I calculated the maximum atomic spin moment and defect formation energy of 15 point defects in crystals that contain nickel with PBEsol in VASP. The results are in the table.

| crystal | crystal structure | defect | max. spin moment of an atom (μB) | defect formation energy (eV) |
|---|---|---|---|---|
| NiPt | P4/mmm | Pt vacancy, cell of 31 atoms | 0.727 | 1.943 |
| Al2CoNi3 | P4mm | Co vacancy, cell of 23 atoms | 0.860 | 0.706 |
| NiPtF6 | R-3 | Cu interstitial, cell of 33 atoms | 1.565 | 1.844 |
| FeCo2NiB2 | Cm | Co-on-Ni antisite, cell of 36 atoms | 1.909 | -0.137 |
| FeNiB | Ima2 | B-on-Ni antisite, cell of 24 atoms | 1.982 | 1.199 |
| Cr2NiO4 | spinel | O interstitial, cell of 29 atoms | 2.623 | 0.480 |
| FeCo4Ni3 | P-4m2 | Fe-on-Ni antisite (next to 4 Co, 4 Fe and 4 Ni), cell of 32 atoms | 2.631 | 0.215 |
| Fe6Co3Ni2Pd | Cmmm | Co vacancy (next to 8 Fe, 3 Ni and 1 Pd), cell of 23 atoms | 2.671 | 1.881 |
| Fe4CoNi2Pd | Amm2 | Pd vacancy, cell of 31 atoms | 2.706 | 1.793 |
| Fe3Co2Ni | P4/mmm | Fe-on-Ni antisite, cell of 24 atoms | 2.707 | -0.227 |
| MnFeCo3Ni3 | R-3m | Co-on-Fe antisite, cell of 32 atoms | 2.742 | 0.162 |
| FeNi3 | Cu3Au type | H interstitial, cell of 33 atoms | 2.846 | -0.065 |
| MnFeNi6 | Fm-3m | Fe-on-Mn antisite, cell of 32 atoms | 3.198 | 0.047 |
| MnNi9Pt2 | Cmmm | Ni vacancy (site 1 of 4), cell of 23 atoms | 3.330 | 1.580 |
| MnNiSb | half-Heusler | Sb-on-Ni antisite, cell of 24 atoms | 3.629 | 4.229 |

The Sb-on-Ni antisite in MnNiSb has the largest maximum atomic spin moment in the table (3.629 μB). The smallest maximum atomic spin moment belongs to the Pt vacancy in NiPt (0.727 μB). The maximum atomic spin moment does not follow the defect formation energy in any clear way in this set. Of the crystals, 4 contain manganese. Their mean maximum atomic spin moment is 3.225 μB, that of the others 2.112 μB.